## Crystals of three elements and their calculated Poisson's ratio, bulk modulus, minimum optical phonon frequency and longitudinal speed of sound

I ran SevenNet-0 calculations in SevenNet 0.13.0 for 13 crystals of three elements, and the table gives the resulting Poisson's ratio, bulk modulus, minimum optical phonon frequency and longitudinal speed of sound.

```
crystal          structure  Poisson's ratio  bulk modulus (GPa)  min. optical phonon at Γ (cm⁻¹)  longitudinal speed of sound (km/s)
Ag2SiF6              Fm-3m             0.39               24.10                              −99                               2.569
La4BiSb               I4mm             0.37               52.33                               42                               3.142
Lu3InS4              Pm-3m             0.39               79.12                              −42                               3.656
Si5Sn2Pb             P-42m             0.37               57.00                               55                               4.166
HfSnS4                R-3m             0.40               87.65                               55                               4.512
FeCoNi2               Pmmm             0.34              142.24                              107                               4.896
Fe2CoNi               R-3m             0.36              162.77                               81                               5.224
ZrHfSi4               P2/c             0.33              130.11                               75                               5.518
Co3Ni3Pd               R3m             0.37              216.00                               46                               5.673
MgFeCo2            Heusler             0.36              166.91                              181                               5.937
HfTi2N3             I4/mmm             0.31              288.23                              106                               7.344
TiGeO3    cubic perovskite             0.31              207.23                             −308                               8.245
Sc3Al2N5              C2/m             0.28              246.56                              −70                              10.086
```

There is a general tendency for the longitudinal speed of sound to be lower in crystals whose Poisson's ratio is higher, with some departures. Compare HfSnS4 with La4BiSb. The Poisson's ratio is 0.40 for HfSnS4 and 0.37 for La4BiSb, so it is higher for HfSnS4, yet the longitudinal speed of sound of HfSnS4, 4.512 km/s, is higher than the 3.142 km/s of La4BiSb. The highest Poisson's ratio in the table belongs to HfSnS4 (0.40), and the lowest to Sc3Al2N5 (0.28). For clarity, a negative value in the frequency column should be read as an imaginary frequency, which means the structure is not stable as given.